In the table, 19 crystals of space group Amm2 are listed together with their minimum optical phonon frequency, volume per atom and shear modulus, obtained from PET-OMat-S calculations performed in UPET.

| crystal | min. optical phonon at Γ (cm⁻¹) | volume per atom (Å³) | shear modulus (GPa) |
|---|---|---|---|
| TaWSi3Ge | 127.51 | 14.614 | 138.6 |
| VWB2 | 218.73 | 9.789 | 208.3 |
| TiW2CN2 | 130.00 | 10.298 | 192.7 |
| NbCo4Ir2W | 98.42 | 13.018 | 139.2 |
| Fe2CoNi2Pd3 | 95.36 | 12.921 | 77.0 |
| CoRu7 | 129.74 | 13.401 | 167.4 |
| La2Ga4FeNi | 59.92 | 20.287 | 37.7 |
| Ta2NbCN2 | 161.85 | 11.773 | 168.9 |
| Mn2Fe5Co | 156.89 | 11.327 | 80.2 |
| IrWO5 | 88.15 | 13.617 | 85.8 |
| Y3Hf3CoHg2 | 37.79 | 23.721 | 21.2 |
| Ni2Pd4Ge3 | 54.52 | 14.412 | 36.6 |
| Fe3Ni5Pt4 | 70.00 | 12.857 | 87.7 |
| PdPt5Ge3 | 41.85 | 15.795 | 26.9 |
| AlGa2InSb4 | 31.35 | 31.676 | 24.2 |
| Co7Cu3 | 70.01 | 11.116 | 72.8 |
| MgZn2CdS4 | 56.62 | 22.334 | 24.9 |
| InNi2Cu | 71.60 | 13.336 | 47.6 |
| LiNi2Ag3H4 | 45.23 | 10.283 | 25.0 |

When the crystals are compared in pairs, the one with the higher minimum optical phonon frequency usually also has the higher shear modulus. A counterexample is Mn2Fe5Co, whose minimum optical phonon frequency (156.89 cm⁻¹) is higher than that of NbCo4Ir2W (98.42 cm⁻¹) but whose shear modulus (80.2 GPa) is lower than the value for NbCo4Ir2W (139.2 GPa).

Some of these crystals exist only on paper, and calculations of this kind do not indicate whether the others can be made.